### Band gap and effective electron mass in a set of crystals of space group P-43m

Below are the band gap and effective electron mass of 13 crystals of space group P-43m. They were calculated with GLLB-SC. The program was GPAW 26.7.0. The crystal structures had been relaxed beforehand with a different method, PBEsol. Mean atomic mass comes directly from the formula. The calculations do not produce it.

```
crystal   band gap (eV)  mean atomic mass (u)  electron mass (mₑ)
Al3GaSb4          0.892                    80                0.12
In3BP4            1.020                    60                0.27
Zr3SnC4           1.210                    55                0.30
Ga3AlAs4          1.477                    67                0.07
Zn3CdO4           1.667                    47                0.19
GaIn3P4           1.714                    67                0.10
Zn3CdSe4          2.017                    78                0.11
AlGa3P4           2.589                    45                0.34
Al3GaP4           2.774                    34                0.32
ZrSn3C4           2.921                    62                0.42
Al3InP4           2.961                    40                0.37
Be4Te3Se          3.066                    62                0.39
Be4TeSe3          3.326                    50                0.33
```

Where the band gap is larger, the effective electron mass is usually larger too. GaIn3P4 and In3BP4 go against this tendency. The band gap of GaIn3P4 is larger, at 1.714 eV against 1.020 eV. Yet its effective electron mass is smaller, at 0.10 mₑ against 0.27 mₑ. The 5 crystals that contain gallium have a mean effective electron mass of 0.19 mₑ. The remaining crystals have a mean of 0.30 mₑ.